### Calculated mean nearest-neighbour distance and layer spacing of sheets that contain tungsten

The following values of mean nearest-neighbour distance and layer spacing for 12 sheets that contain tungsten are calculated, not measured. The calculations used PET-MAD-S 1.6+D3(BJ) as implemented in UPET.

```
crystal,form,mean nearest-neighbour distance (Å),layer spacing (Å)
WMoO4,3 layers,2.0118,5.1708
WMoS4,4 layers,2.4029,6.1451
W3MoS8,2 layers,2.4055,6.1396
WS2,"turned 180°, S over a hollow",2.4081,6.1231
W4SeS7,2 layers,2.4160,6.2019
WMoSeS3,2 layers,2.4226,6.2329
W2SeS3,3 layers,2.4232,6.2393
W2MoSe2S4,2 layers,2.4293,6.2994
W3TeS5,2 layers,2.4388,6.4944
WMoSe3S,2 layers,2.4642,6.5221
WTeS,3 layers,2.5193,6.6415
WTeSe,"parallel, Te over Se",2.6031,7.3689
```

Of the crystals listed, WTeSe has the largest mean nearest-neighbour distance (2.6031 Å) and WMoO4 the smallest (2.0118 Å). There is a broad tendency for the mean nearest-neighbour distance and the layer spacing to rise together, with some exceptions. WS2 and WMoS4 run against this trend. The mean nearest-neighbour distance of WS2 is larger (2.4081 Å versus 2.4029 Å), while its layer spacing is smaller (6.1231 Å versus 6.1451 Å).